The following 10 crystals that contain oxygen were calculated with r2SCAN in VASP, and the table reports their net spin moment per atom and band gap on the k-point mesh. Structural relaxation was carried out beforehand with PBE+U, and the resulting structures were used without further change. Zero stands for any gap under 0.1 eV.

```
crystal              net moment per atom (μB)  gap on the k-point mesh (eV)
Ba2CrSeO6 (Fm-3m)                         0.4                           0.0
MnSbO3 (C2/m)                             0.8                           0.0
Li2Cr6AgO12 (P-3)                         0.7                           0.0
Sr3Mn10O17 (R-3m)                         1.4                           0.0
Cr3Ga2InO9 (Cmcm)                         0.6                           0.0
Cr2AgReO8 (I-4)                           0.3                           0.1
Cs2VMo3O12 (C2)                           0.1                           0.5
Cs2RbCrO3 (P2_1/c)                        0.4                           0.7
Cs2Ni2Bi2O7 (P-3m1)                       0.0                           1.4
Ba3V2O8 (R-3m)                            0.0                           3.9
```

The net spin moments per atom and band gaps on the k-point mesh broadly run against each other: where the net spin moment per atom is larger, the band gap on the k-point mesh is mostly smaller. One departure concerns Cs2RbCrO3 and Cr2AgReO8. The net spin moment per atom is 0.4 μB for Cs2RbCrO3 and 0.3 μB for Cr2AgReO8, while the band gap on the k-point mesh is 0.7 eV and 0.1 eV respectively, so the band gap on the k-point mesh of Cs2RbCrO3 is larger despite the larger net spin moment per atom.